Listed below are 11 crystals that contain mercury, each with its Young's modulus and mean nearest-neighbour distance, all calculated with PBEsol as implemented in Quantum ESPRESSO.

\begin{tabular}{lrrr}
\hline
crystal & structure & Young's modulus (GPa) & mean nearest-neighbour distance (Å) \\
\hline
GaHgO2 & P6\_3/mmc & 111 & 2.09 \\
Cd2HgF6 & Immm & 72 & 2.34 \\
CdHgS2 & Cm & 45 & 2.53 \\
CdHgS2 & P3m1 & 45 & 2.53 \\
HgS & wurtzite & 43 & 2.54 \\
SrHgO2 & R-3m & 42 & 2.10 \\
Hg2SeS & P-4m2 & 39 & 2.58 \\
HgTe & P3\_121 & 39 & 2.75 \\
Cd3HgTeSe3 & P3m1 & 38 & 2.66 \\
Hg2TeS & P-4m2 & 30 & 2.64 \\
Ga2Hg & antifluorite & 9 & 2.76 \\
\hline
\end{tabular}

Of the crystals listed, Ga2Hg has the largest mean nearest-neighbour distance, at 2.76 Å, and GaHgO2 the smallest mean nearest-neighbour distance, at 2.09 Å. The Young's modulus and the mean nearest-neighbour distance move in opposite directions in most cases, though not in every pair of crystals. CdHgS2 (Cm) departs from this tendency. Its Young's modulus is higher than that of SrHgO2 (45 GPa against 42 GPa), yet its mean nearest-neighbour distance is larger (2.53 Å against 2.10 Å).